## Point defects in crystals that contain gallium and their calculated maximum gap near the Fermi level, distance to the site's neighbours and change in volume per atom

Listed here are 12 point defects in crystals that contain gallium with their maximum gap near the Fermi level, distance to the site's neighbours and change in volume per atom, calculated at the rVV10 level using the unnamed plane-wave code.

| crystal | crystal structure | defect | max. gap near the Fermi level (eV) | mean distance to neighbours (Å) | change in volume (%) |
|---|---|---|---|---|---|
| GaS | R-3m | 12.5% Al | 1.1 | 2.363 | -0.064 |
| Ga3InTeS3 | P3m1 | Zn-doped, cell of 32 atoms | 0.4 | 2.438 | -1.111 |
| Ga3InSe4 | P3m1 | Al-doped, cell of 32 atoms | 0.2 | 2.473 | -1.042 |
| AlGa7Se5S3 | P3m1 | In-doped, cell of 48 atoms | 0.7 | 2.592 | 0.828 |
| Al2GaTe3 | C2/m | Si-doped, cell of 36 atoms | 0.9 | 2.604 | -0.504 |
| Ga4Te3S | Cm | Zn-doped, cell of 32 atoms | 0.4 | 2.607 | -0.796 |
| GaInSeS | P-6m2 | Cl-doped, cell of 32 atoms | 0.4 | 2.615 | 0.122 |
| GaSe | P6_3/mmc | Te-doped, cell of 32 atoms | 0.3 | 2.664 | 1.615 |
| Al3Ga5Se4S4 | P3m1 | Te-doped, cell of 48 atoms | 0.5 | 2.675 | 1.946 |
| Ga8Se5S3 | P3m1 | Te-doped, cell of 48 atoms | 0.4 | 2.683 | 1.763 |
| Ga3Se2S | P3m1 | Bi-doped, cell of 36 atoms | 0.3 | 2.707 | 2.525 |
| Ga2SnI6 | R3 | Bi-doped, cell of 36 atoms | 1.4 | 3.215 | 0.106 |

At 3.215 Å, the distance to the site's neighbours of Bi-doped Ga2SnI6 is the largest in the set. The smallest distance to the site's neighbours belongs to GaS with 12.5% Al, with 2.363 Å. Crystals with a larger distance to the site's neighbours mostly have a larger change in volume per atom as well. Bi-doped Ga2SnI6 does not fit this tendency: its distance to the site's neighbours is larger than that of Te-doped GaSe (3.215 Å against 2.664 Å), yet its change in volume per atom is smaller (0.106 % against 1.615 %). With a distance to the site's neighbours of 2.592 Å, In-doped AlGa7Se5S3 is close to Zn-doped Ga4Te3S at 2.607 Å. Their changes in volume per atom, 0.828 % and -0.796 %, are clearly different.